For 17 films that contain antimony, the mean nearest-neighbour distance, electron affinity, surface energy and band gap were calculated with PBE in VASP and are given in the table.

| crystal | crystal structure | film | mean nearest-neighbour distance (Å) | electron affinity (eV) | surface energy (J/m²) | band gap (eV) |
|---|---|---|---|---|---|---|
| Li2NbSbO6(11-20) | R-3 | 5.2 Å | 1.92 | 4.132 | 0.8 | 2.4 |
| Al3Sb2As(11-20) | P3m1 | 4.3 Å | 2.54 | 3.686 | 0.4 | 1.6 |
| Al2SbAs(11-20) | P3m1 | 8.4 Å | 2.51 | 3.803 | 0.5 | 1.3 |
| AlGa2Sb3(11-20) | P3m1 | 4.4 Å | 2.65 | 3.835 | 0.4 | 1.1 |
| Al3GaSb2P2(11-20) | R3m | 8.3 Å | 2.48 | 4.127 | 0.5 | 0.9 |
| AlGa2SbP2(100) | I-4m2 | 4.1 Å | 2.36 | 3.775 | 0.5 | 0.9 |
| Al2InSb2As(010) | Cm | 8.7 Å | 2.58 | 3.929 | 0.5 | 0.9 |
| Li3Sb(110) | Fm-3m | 18.5 Å | 2.76 | 3.010 | 0.5 | 0.9 |
| BaMg2Sb2(10-11) | P-3m1 | 14.9 Å | 2.97 | 3.802 | 0.6 | 0.8 |
| AlSb(110) | zinc blende | 11.0 Å | 2.68 | 4.260 | 0.5 | 0.6 |
| Al3Ga3Sb3As2P(10-10) | P31m | 6.3 Å | 2.50 | 4.620 | 0.5 | 0.4 |
| Ga2InSb2As(11-20) | P3m1 | 6.6 Å | 2.62 | 4.425 | 0.4 | 0.3 |
| Zr2Rh2BiSb(11-20) | R3m | 4.5 Å | 2.57 | 3.739 | 1.3 | 0.3 |
| GaIn2Sb3(010) | Imm2 | 13.8 Å | 2.76 | 4.188 | 0.4 | 0.2 |
| GaIn2SbAs2(010) | Imm2 | 19.6 Å | 2.59 | 4.322 | 0.5 | 0.2 |
| Na3Sb(110) | Fm-3m | 10.7 Å | 3.14 | 3.039 | 0.3 | 0.2 |
| SrTiNi2Sb2(11-20) | R3m | 8.6 Å | 2.51 | 3.548 | 1.0 | 0.2 |

The electron affinity ranges from 3.010 eV for Li3Sb(110) to 4.620 eV for Al3Ga3Sb3As2P(10-10). No clear relation between the electron affinity and the mean nearest-neighbour distance is seen in this table. For Li2NbSbO6(11-20) and Al3GaSb2P2(11-20), the electron affinity is almost the same (4.132 eV, 4.127 eV), whereas the mean nearest-neighbour distance is clearly different (1.92 Å, 2.48 Å).